Distance to the site's neighbours and density of states near the Fermi level of gallium-doped crystals

For 12 gallium-doped crystals, the distance to the site's neighbours and density of states near the Fermi level were calculated with PBEsol, using VASP. The results are given in the following table.

```
crystal    crystal structure                      defect  mean distance to neighbours (Å)  DOS within 0.4 eV of the Fermi level (states/eV per atom)
CaHg               CsCl type  Ga-doped, cell of 32 atoms                           3.1963                                                        0.6
Al4CuIr                 I422  Ga-doped, cell of 24 atoms                           2.9582                                                        0.4
Al5Cd2                I4/mmm  Ga-doped, cell of 35 atoms                           2.9483                                                        0.4
ZnAl2                   Immm  Ga-doped, cell of 27 atoms                           2.8220                                                        0.3
Ti2Zn3Ge3               C2/m  Ga-doped, cell of 24 atoms                           2.7999                                                        0.4
AlCo                    R-3m  Ga-doped, cell of 32 atoms                           2.6264                                                        0.9
SiSn                    R-3m  Ga-doped, cell of 28 atoms                           2.5510                                                        0.2
SiSn2C                 P-4m2  Ga-doped, cell of 32 atoms                           2.2590                                                        0.2
Si4GeC3                P-43m  Ga-doped, cell of 32 atoms                           2.1426                                                        0.2
Si3GeC2                I-4m2  Ga-doped, cell of 30 atoms                           2.0649                                                        0.2
Si4PbC5                  R3m  Ga-doped, cell of 40 atoms                           2.0274                                                        0.1
NbSi3C4                 P3m1  Ga-doped, cell of 32 atoms                           2.0077                                                        0.2
```

The largest distance to the site's neighbours in the table is that of Ga-doped CaHg, at 3.1963 Å, and the smallest is that of Ga-doped NbSi3C4, at 2.0077 Å. The data show that a higher density of states near the Fermi level is usually found alongside a larger distance to the site's neighbours. An exception is found in Ga-doped Al4CuIr and Ga-doped AlCo: the distance to the site's neighbours of Ga-doped Al4CuIr is larger (2.9582 Å against 2.6264 Å), but its density of states near the Fermi level of 0.4 states/eV per atom is lower than the 0.9 states/eV per atom of Ga-doped AlCo. Averaged over the 5 crystals that contain carbon, the distance to the site's neighbours is 2.1003 Å, against 2.8432 Å for the remaining crystals.